The volume per atom and density of crystals with the cubic Laves structure that contain thallium from calculation

Collected below are the volume per atom and density of 10 crystals with the cubic Laves structure that contain thallium, obtained from PBE calculations carried out with the unnamed code. Strictly speaking, the mean atomic mass is not an outcome of the calculations but a consequence of the composition given by the formula. With PBE, volumes usually come out a little too large, and densities a little too low as a result.

```
crystal,volume per atom (Å³),density (g/cm³),mean atomic mass (u)
TlO2,13.8,9.50,79
TlB2,14.3,8.76,75
Cr2Tl,15.4,11.05,103
V2Tl,16.9,10.02,102
TlRh2,17.7,12.80,137
Ta2Tl,21.0,14.90,189
YTl2,28.3,9.74,166
BeTl2,29.6,7.82,139
MgTl2,31.1,7.71,144
Tl2Cl,33.1,7.43,148
```

Broadly speaking, mean atomic mass and volume per atom move together: the crystals whose mean atomic mass is higher mostly show a larger volume per atom. A comparison of Ta2Tl with MgTl2 runs the other way. With 189 u against 144 u, the mean atomic mass of Ta2Tl is higher, while its volume per atom, 21.0 Å³ against 31.1 Å³, is smaller. The largest volume per atom in the table, 33.1 Å³, belongs to Tl2Cl, whereas TlO2 has the smallest, 13.8 Å³.